# Minimum direct gaps across a set of crystals of space group R3m that contain sulfur

For 17 crystals of space group R3m that contain sulfur, the table gives the minimum direct gaps obtained from HSE06@PBE calculations in GPAW. Before these calculations, all structures were relaxed with PBEsol. Mean atomic masses in the table follow directly from the formulas and are not results of the calculations.

```
crystal      mean atomic mass (u)  minimum direct gap (eV)
ZnInPS                       60.8                    1.554
ZrSnS3                       61.2                    2.355
ZnAlPS                       38.8                    3.003
ZnPbSeS                      95.9                    2.111
MgZnS2                       38.5                    3.611
ZnHgS2                       82.5                    1.405
MgAlGa3CdS8                  45.0                    2.459
GeSnSeS                      75.6                    0.288
ZnGaPS                       49.5                    2.784
LiSbSO                       44.2                    2.759
Ga2CS                        45.9                    2.057
Pt4TeS7                      94.4                    1.507
AuSbSeS                     107.4                    2.173
Sn4TeS7                      68.9                    0.846
Al2CS                        24.5                    2.728
Mg2TeS                       52.1                    2.228
MgZnSeS                      50.2                    2.985
```

At 3.611 eV, the minimum direct gap of MgZnS2 is the largest in the set. That of GeSnSeS, 0.288 eV, is the smallest. Crystals with a larger minimum direct gap mostly have a lower mean atomic mass.

With a minimum direct gap of 2.173 eV, AuSbSeS exceeds Sn4TeS7 (0.846 eV) in this respect, yet the mean atomic mass of AuSbSeS, 107.4 u, is higher than that of Sn4TeS7, 68.9 u. Along the series ZnAlPS 3.003 eV, ZnGaPS 2.784 eV, ZnInPS 1.554 eV, where one element moves down its group, the minimum direct gap falls at each step. Averaged over the 3 crystals that contain tin, the minimum direct gap comes to 1.163 eV. For the others the mean is 2.383 eV.